Crystals of three elements: effective hole mass and effective electron mass

FLEUR was used with LDA (VWN) to calculate effective hole mass and effective electron mass. The calculations cover 13 crystals of three elements. The table below gives the results. The crystal structures were relaxed beforehand with PBE. Mean atomic masses are taken from the chemical formulas. They are not outputs of the calculations.

```
crystal         structure  mean atomic mass (u)  hole mass (mₑ)  electron mass (mₑ)
CsSnBr3  cubic perovskite                  98.3             0.1               0.132
LiCuS            P6_3/mmc                  34.2             0.3               0.145
MgZnSe2              P3m1                  61.9             0.3               0.113
Zn5HgS6              P3m1                  60.0             0.4               0.120
ZnSiN2                R3m                  30.4             0.6               0.222
MgZnO2               R-3m                  30.4             1.1               0.267
PbBrCl               Cmmm                 107.5             1.1               0.324
K3BrCl2             P-3m1                  44.7             1.3               0.363
Li6CdO4          P4_2/nmc                  19.8             1.6               0.537
ZrGeO4               Cmmm                  38.0             1.7               0.348
HfGeO4               Cmmm                  52.5             1.7               0.318
Zr3GeO8              Cmmm                  39.5             2.1               0.667
Mg3PbF8             Pm-3m                  36.0             2.1               0.770
```

The effective electron mass ranges from 0.113 mₑ for MgZnSe2 to 0.770 mₑ for Mg3PbF8. The effective electron mass and the effective hole mass mostly rise together. Where the effective electron mass is larger, the effective hole mass is usually larger too. Compare K3BrCl2 with HfGeO4. The effective electron mass is 0.363 mₑ for K3BrCl2 and 0.318 mₑ for HfGeO4, so it is larger for K3BrCl2. The effective hole mass is 1.3 mₑ for K3BrCl2 and 1.7 mₑ for HfGeO4, which is smaller for K3BrCl2. The 4 crystals that contain zinc have a mean effective electron mass of 0.180 mₑ. The other crystals have a mean effective electron mass of 0.400 mₑ.